Crystals of three elements: calculated elastic constant C13 and Debye temperature

We compute the elastic constant C13 and Debye temperature of 11 crystals of three elements with r2SCAN, using the unnamed plane-wave code, and collect the results in the table below.

```json
[
  {"crystal": "Mg2Cd3Se5", "structure": "I-4m2", "C13 (GPa)": 44, "elastic Debye temperature (K)": 205.5},
  {"crystal": "InCuSe2", "structure": "P-4m2", "C13 (GPa)": 52, "elastic Debye temperature (K)": 232.7},
  {"crystal": "Ba2SrF6", "structure": "P-3m1", "C13 (GPa)": 46, "elastic Debye temperature (K)": 301.9},
  {"crystal": "ZrTiAg", "structure": "P4/nmm", "C13 (GPa)": 85, "elastic Debye temperature (K)": 305.0},
  {"crystal": "SrMgSi", "structure": "P-6m2", "C13 (GPa)": 14, "elastic Debye temperature (K)": 330.8},
  {"crystal": "AlGa2P3", "structure": "I-4m2", "C13 (GPa)": 63, "elastic Debye temperature (K)": 479.9},
  {"crystal": "GaCuO2", "structure": "P6_3/mmc", "C13 (GPa)": 107, "elastic Debye temperature (K)": 489.3},
  {"crystal": "Hf2Nb2C3", "structure": "I4/mmm", "C13 (GPa)": 124, "elastic Debye temperature (K)": 493.9},
  {"crystal": "ThAl8Ni4", "structure": "I4/mmm", "C13 (GPa)": 63, "elastic Debye temperature (K)": 526.8},
  {"crystal": "LiTaO3", "structure": "R3c", "C13 (GPa)": 85, "elastic Debye temperature (K)": 531.0},
  {"crystal": "NbCo6Mo", "structure": "P-6m2", "C13 (GPa)": 162, "elastic Debye temperature (K)": 556.5}
]
```

The Debye temperature and the elastic constant C13 follow a common trend: where the Debye temperature is higher, the elastic constant C13 is usually higher too. Compared with InCuSe2, SrMgSi has a higher Debye temperature (330.8 K against 232.7 K), yet a lower elastic constant C13 (14 GPa against 52 GPa), contrary to the trend. Of all entries, NbCo6Mo shows the highest elastic constant C13, at 162 GPa, while SrMgSi shows the lowest elastic constant C13, at 14 GPa.